# Summary of band gaps for crystals that contain arsenic

The band gaps of 6 crystals that contain arsenic were calculated with GPAW 26.7.0 at the r2SCAN level and are collected in the table. Unlike the other columns, the mean atomic mass comes straight from the formula rather than from the calculations.

```
crystal        structure  mean atomic mass (u)  band gap (eV)
CoAs           NiAs type                 66.93            0.0
AlGa3In2Sb5As         Cm                 95.79            0.0
Nb5As6          P6_3/mcm                 83.10            0.0
Al2InBAs4             Cm                 59.91            0.3
AlIn3As3P           P3m1                 78.40            0.7
Al4AsN3            Pm-3m                 28.11            1.0
```

On the whole, the band gap is smaller where the mean atomic mass is higher. One exception is AlIn3As3P, whose mean atomic mass of 78.40 u is higher than the 66.93 u of CoAs, whilst its band gap, 0.7 eV, is larger than 0.0 eV. These calculations say nothing about whether every crystal here can be made, and some are known only on paper.